# A table of mean nearest-neighbour distance and density for crystals of space group Immm that contain oxygen

For 8 crystals of space group Immm that contain oxygen, the mean nearest-neighbour distance and density were computed with PET-OMat-S. The program used was UPET. The table summarises the results. The column of mean atomic masses requires no calculation of this kind, since it is determined by the formula alone.

\begin{tabular}{lrrr}
\hline
crystal & mean atomic mass (u) & mean nearest-neighbour distance (Å) & density (g/cm³) \\
\hline
Sr2PdO3 & 54.9 & 2.19 & 5.88 \\
Mg2TaO3 & 46.3 & 2.10 & 7.45 \\
SrY2CoO5 & 44.9 & 2.21 & 5.49 \\
Ca2ZnO3 & 32.3 & 2.27 & 4.18 \\
Mg2NbO3 & 31.6 & 2.10 & 5.04 \\
Mg2VO3 & 24.6 & 2.13 & 4.05 \\
Si3GeO8 & 23.7 & 1.79 & 4.66 \\
Li2NiO2 & 20.9 & 1.94 & 3.56 \\
\hline
\end{tabular}

The density ranges from 3.56 g/cm³ for Li2NiO2 to 7.45 g/cm³ for Mg2TaO3. The table suggests a connection between density and mean atomic mass. Crystals with a higher density usually show a higher mean atomic mass as well. The tendency does not hold for every pair. Compare Mg2TaO3 and Sr2PdO3: Mg2TaO3 has the higher density (7.45 g/cm³ against 5.88 g/cm³), while its mean atomic mass is lower (46.3 u against 54.9 u). Why is Sr2PdO3 less dense than Mg2TaO3 when its atoms are heavier? Its atoms take up more room (15.52 Å³ against 10.31 Å³), and since density is the mean atomic mass divided by the volume per atom, this is enough to give Sr2PdO3 the lower density.